This table gives calculated values of gap between filled and empty levels and change in volume per atom for 11 point defects in crystals that contain chlorine. The calculations were done with rVV10 in the unnamed code.

\begin{tabular}{lrrrr}
\hline
crystal & crystal structure & defect & gap between filled and empty levels (eV) & change in volume (\%) \\
\hline
BeCl2 & Ibam & Br-doped, cell of 30 atoms & 5.866 & 1.4 \\
CrCl3 & R-3 & Co-doped, cell of 32 atoms & 1.239 & -1.0 \\
MgCl2 & CdI2 type & S-doped, +1\% biaxial strain in the (0001) plane, cell of 54 atoms & 0.803 & -0.3 \\
MnCl2 & R-3m & O-doped, cell of 36 atoms & 0.521 & -1.8 \\
MoCl3 & C2/m & S-doped, cell of 32 atoms & 0.460 & -0.2 \\
ZrI2Cl2 & P2/c & Se-doped, cell of 30 atoms & 0.200 & -0.2 \\
PaCl5 & C2/c & 25\% Hf & 0.110 & -2.8 \\
Hg3Bi2S2Cl8 & C2/m & 16.7\% Pb & 0.035 & -0.1 \\
InCl & Cmcm & 25\% Cd & 0.000 & -6.4 \\
VClO & Pmmn & 25\% Se, +1.5\% biaxial strain in the (001) plane & 0.000 & 1.9 \\
Sn2AsPCl2 & Pm & 25\% S & 0.000 & 0.5 \\
\hline
\end{tabular}

Of the crystals in the table, VClO with 25% Se has the largest change in volume per atom, at 1.9 %, and InCl with 25% Cd has the smallest, at -6.4 %. There is no clear link between the change in volume per atom and the gap between filled and empty levels among these crystals.